# Computed distance to the site's neighbours and change in volume per atom for a set of point defects in crystals that contain iron

The data set covers 10 point defects in crystals that contain iron. For each of them the distance to the site's neighbours and change in volume per atom were calculated in MACE with MACE-MPA-0, and the results are listed in the table.

| crystal | crystal structure | defect | mean distance to neighbours (Å) | change in volume (%) |
|---|---|---|---|---|
| Fe2MoB4 | Immm | Re-doped, cell of 35 atoms | 2.3697 | -0.35 |
| Fe2Ni3PdRu2 | P4mm | 16.7% Ag | 2.6809 | 3.02 |
| FeCo | C2/m | 12.5% Ni | 2.4801 | 0.04 |
| FeRu2Si | Heusler | Au-doped, cell of 32 atoms | 2.6352 | 0.94 |
| Fe6PdPt | P4/mmm | 8.33% Ru | 2.6635 | 1.12 |
| KFeSe2 | C2/c | Mg-doped, cell of 32 atoms | 2.5660 | 4.80 |
| FeSi | P2_13 | 12.5% P | 2.5177 | -1.70 |
| Fe3CoNi2 | P4/mmm | 8.33% Ru, +1% biaxial strain in the (001) plane | 2.5621 | 0.85 |
| AlFe2B2 | Cmmm | 25% C | 1.6686 | -1.27 |
| Fe9CoPt2 | P2/m | 5.56% Mn | 2.7533 | 0.31 |

Of all entries, Fe9CoPt2 with 5.56% Mn has the largest distance to the site's neighbours, at 2.7533 Å, while AlFe2B2 with 25% C has the smallest distance to the site's neighbours, at 1.6686 Å. Across the table, crystals with a larger change in volume per atom tend to have a larger distance to the site's neighbours as well, although the trend is not strict. One departure from this trend is Mg-doped KFeSe2: its change in volume per atom of 4.80 % is larger than that of Fe9CoPt2 with 5.56% Mn (0.31 %), yet its distance to the site's neighbours, 2.5660 Å, is smaller than the 2.7533 Å of Fe9CoPt2 with 5.56% Mn.